## Minimum direct gap, ionisation energy and electron affinity of films with (11-20) faces

For 9 films with (11-20) faces, the minimum direct gap, ionisation energy and electron affinity were calculated with PBE0@PBE using GPAW 26.7.0. The results are given in the table. All crystal structures were relaxed beforehand with PBEsol.

| crystal | crystal structure | film | minimum direct gap (eV) | ionisation energy (eV) | electron affinity (eV) |
|---|---|---|---|---|---|
| BeO(11-20) | wurtzite | 8.1 Å | 8.329 | 9.1 | 0.73 |
| LiGaS2(11-20) | P3m1 | 3.8 Å | 5.074 | 7.7 | 2.66 |
| MgZnSeS(11-20) | P3m1 | 4.0 Å | 4.908 | 7.5 | 2.63 |
| MgZnSe2(11-20) | R3m | 4.1 Å | 4.426 | 7.2 | 2.75 |
| GaAlN2(11-20) | R3m | 9.4 Å | 4.163 | 7.0 | 2.96 |
| GaN(11-20) | wurtzite | 4.8 Å | 3.280 | 6.8 | 3.56 |
| CdSe(11-20) | wurtzite | 6.4 Å | 3.288 | 6.8 | 3.50 |
| CsKBr2(11-20) | – | 7 Å, Cs at the surface | 5.719 | 6.7 | 1.02 |
| Al2GaP3(11-20) | P3m1 | 3.9 Å | 3.679 | 6.7 | 3.17 |

- The electron affinity ranges from 0.73 eV for BeO(11-20) to 3.56 eV for GaN(11-20).
- Crystals with a larger minimum direct gap tend to have a smaller electron affinity, although not without exception.
- One deviation concerns LiGaS2(11-20) and MgZnSeS(11-20): with 5.074 eV against 4.908 eV, LiGaS2(11-20) has the larger minimum direct gap, yet its electron affinity, 2.66 eV, is larger than the 2.63 eV of MgZnSeS(11-20).
- Averaged over the 4 crystals that contain gallium, the electron affinity is 3.09 eV, while the other crystals give a mean of 2.13 eV.